### Results for films with (001) faces: mean nearest-neighbour distance and density of states near the Fermi level

The table lists the mean nearest-neighbour distance and density of states near the Fermi level of 12 films with (001) faces, calculated with PBEsol in Quantum ESPRESSO.

```
crystal      crystal structure                     film  mean nearest-neighbour distance (Å)  DOS within 0.2 eV of the Fermi level (states/eV per atom)
LaBi(001)            rock salt                   16.4 Å                                 3.24                                                       0.12
NbC(001)             rock salt                   13.3 Å                                 2.17                                                       0.33
NbWSi4(001)                  –  12 Å, Si at the surface                                 2.55                                                       0.44
RuO2(001)               rutile                    7.7 Å                                 1.88                                                       0.49
Li(001)                    fcc                   19.4 Å                                 3.04                                                       0.49
ReTe2(001)                Pa-3                   13.1 Å                                 2.64                                                       0.61
NbIrSi(001)               Pnma                   10.9 Å                                 2.47                                                       0.70
ReW2(001)                 Fmmm                   19.9 Å                                 2.67                                                       0.85
Nb(001)                      –  10 Å, Nb at the surface                                 2.76                                                       1.03
Ir(001)                    fcc                    5.8 Å                                 2.65                                                       1.18
Ni2Cu(001)                   –  10 Å, Cu at the surface                                 2.44                                                       1.23
Y(001)                       –   10 Å, Y at the surface                                 3.40                                                       2.03
```

We see no clear link between the mean nearest-neighbour distance and the density of states near the Fermi level among these crystals. At the two ends of the density of states near the Fermi level range are Y(001), with 2.03 states/eV per atom, and LaBi(001), with 0.12 states/eV per atom.